**Mean nearest-neighbour distance and density of crystals of space group Fmmm**

For 8 crystals of space group Fmmm, the mean nearest-neighbour distance and density shown below come from calculations with PBEsol, run in GPAW. Unlike the other columns, the mean atomic mass needs no calculation, since the formula alone fixes it.

```
crystal      mean nearest-neighbour distance (Å)  density (g/cm³)  mean atomic mass (u)
Ta2Mo                                       2.71             15.1                152.62
Ta2V                                        2.66             14.0                137.61
AlTlCu                                      2.67              8.6                 98.30
ScCoSn                                      2.65              7.2                 74.20
Cs2PdPt2Se4                                 2.73              7.0                119.81
AlInCu                                      2.64              6.7                 68.45
AlGaCu                                      2.53              6.0                 53.42
Al                                          2.68              2.5                 26.98
```

Where the density is higher, the mean atomic mass is mostly higher too. AlTlCu and Cs2PdPt2Se4 go against this tendency. AlTlCu has the higher density (8.6 g/cm³ against 7.0 g/cm³), yet its mean atomic mass is lower than that of Cs2PdPt2Se4: 98.30 u compared with 119.81 u. Despite the heavier atoms of Cs2PdPt2Se4, its density falls below that of AlTlCu. The reason is that each of its atoms takes up 28.5 Å³, compared with 19.0 Å³ for AlTlCu. For density, the 4 crystals that contain aluminium average 6.0 g/cm³, against 10.8 g/cm³ for the others. Along AlGaCu 6.0 g/cm³, AlInCu 6.7 g/cm³, AlTlCu 8.6 g/cm³, with a single element moving down its group, the density goes up without a break.